The table below lists the gap between filled and empty levels and maximum atomic spin moment of 7 nitrogen-doped crystals that contain oxygen, all calculated with PBEsol in VASP.

```
crystal,crystal structure,defect,gap between filled and empty levels (eV),max. spin moment of an atom (μB)
Na2GaCoO4,C2/m,"N-doped, cell of 32 atoms",0.395,0.318
Ga3InCd2O8,R-3m,"N-doped, cell of 28 atoms",0.000,0.425
KSrCO3F,P-6m2,"N-doped, cell of 42 atoms",1.171,0.511
BaSnO3,I4/mcm,"N-doped, cell of 30 atoms",0.000,0.512
RbLaTiO4,I4mm,"N-doped, cell of 35 atoms",0.000,0.526
Ba2TiPbO6,Fm-3m,"N-doped, cell of 30 atoms",0.000,0.531
SiO2,P3_221,"N-doped, cell of 27 atoms",0.745,0.536
```

Across these crystals, the gap between filled and empty levels showed no clear dependence on the maximum atomic spin moment. Although the maximum atomic spin moment was almost equal for N-doped KSrCO3F and N-doped BaSnO3 (0.511 μB, 0.512 μB), the gap between filled and empty levels was 1.171 eV for N-doped KSrCO3F and 0.000 eV for N-doped BaSnO3.